# Computed density of states near the Fermi level and density of states at the Fermi level of crystals of space group R-3m

Using Quantum ESPRESSO at the PBEsol level, we obtain the density of states near the Fermi level and density of states at the Fermi level of 8 crystals of space group R-3m, listed in the table.

| crystal | DOS within 0.2 eV of the Fermi level (states/eV per atom) | DOS at the Fermi level (states/eV per atom) |
|---|---|---|
| TiTa | 1.51 | 1.486 |
| V2CO | 0.53 | 0.511 |
| NiCu | 0.86 | 0.784 |
| CaGe2 | 0.20 | 0.152 |
| NaVSe2 | 1.09 | 1.550 |
| TaCrC2 | 0.55 | 0.495 |
| TaMoC2 | 0.44 | 0.431 |
| CaGa2 | 0.47 | 0.596 |

Sorting by density of states at the Fermi level, we find that the density of states near the Fermi level mostly rises along with it. A case that does not fit is the comparison of CaGa2 (density of states at the Fermi level 0.596 states/eV per atom, density of states near the Fermi level 0.47 states/eV per atom) with TaCrC2 (density of states at the Fermi level 0.495 states/eV per atom, density of states near the Fermi level 0.55 states/eV per atom), where the higher density of states at the Fermi level is accompanied by a lower density of states near the Fermi level.